### Formation energy, density, lattice parameter b and lattice parameter c for crystals of space group P2 that contain nitrogen

These are my PET-OMAD-S results from UPET 0.3.1 for 7 crystals of space group P2 that contain nitrogen, listing the formation energy, density, lattice parameter b and lattice parameter c of each.

| crystal | formation energy (eV/atom) | density (g/cm³) | b (Å) | c (Å) |
|---|---|---|---|---|
| Y2Sc2AlIn3N8 | -0.9957 | 6.38 | 6.554 | 5.627 |
| Sc6AlInN8 | -1.6641 | 4.94 | 6.298 | 5.455 |
| Hf2Ti2CN | -1.0230 | 9.27 | 6.108 | 5.516 |
| Ta3Mo3C5N | -0.4219 | 11.79 | 5.065 | 6.412 |
| Ta3Mo3C4N2 | -0.5869 | 11.93 | 5.049 | 6.393 |
| Ta3Mo3CN5 | -0.8911 | 12.24 | 4.997 | 6.374 |
| Al2Ga2AsPN2 | -0.4585 | 4.37 | 4.961 | 4.986 |

Crystals with a higher density mostly have a larger lattice parameter c as well, though not in every case. It doesn't hold for every pair. For Ta3Mo3CN5 I get a density of 12.24 g/cm³ and a lattice parameter c of 6.374 Å, for Ta3Mo3C5N a density of 11.79 g/cm³ and a lattice parameter c of 6.412 Å, so Ta3Mo3CN5 has the higher density but its lattice parameter c is smaller. Averaged over the 4 crystals that contain carbon, the density is 11.31 g/cm³. For the rest it is 5.23 g/cm³. The density ranges from 4.37 g/cm³ for Al2Ga2AsPN2 up to 12.24 g/cm³ for Ta3Mo3CN5.